**Calculated band gap and mean nearest-neighbour distance of crystals that contain lead**

We look at 7 crystals that contain lead. The table gives their band gap and mean nearest-neighbour distance. The values were calculated in VASP 6.6.1 with rev-vdW-DF2.

```json
[
  {"crystal": "V2PbO6 (C2/m)", "band gap (eV)": 2.1, "mean nearest-neighbour distance (Å)": 1.806},
  {"crystal": "Pb3SeO6 (Cmcm)", "band gap (eV)": 1.8, "mean nearest-neighbour distance (Å)": 1.989},
  {"crystal": "GePbO2 (Cmc2_1)", "band gap (eV)": 1.6, "mean nearest-neighbour distance (Å)": 1.996},
  {"crystal": "GePbC2 (P3m1)", "band gap (eV)": 0.0, "mean nearest-neighbour distance (Å)": 2.056},
  {"crystal": "GePb8C7 (P3m1)", "band gap (eV)": 0.0, "mean nearest-neighbour distance (Å)": 2.337},
  {"crystal": "VPbO3 (P4mm)", "band gap (eV)": 0.3, "mean nearest-neighbour distance (Å)": 1.944},
  {"crystal": "HfPbAsN (P3m1)", "band gap (eV)": 0.0, "mean nearest-neighbour distance (Å)": 2.413}
]
```

Now group the crystals. Those that contain oxygen number 4. Their band gap averages 1.4 eV, against 0.0 eV for the others. Crystals with a larger mean nearest-neighbour distance mostly have a smaller band gap. The trend fails for Pb3SeO6 and VPbO3. Their mean nearest-neighbour distance values are 1.989 Å and 1.944 Å. Their band gap values are 1.8 eV and 0.3 eV. The band gap of Pb3SeO6 is larger, although its mean nearest-neighbour distance is larger.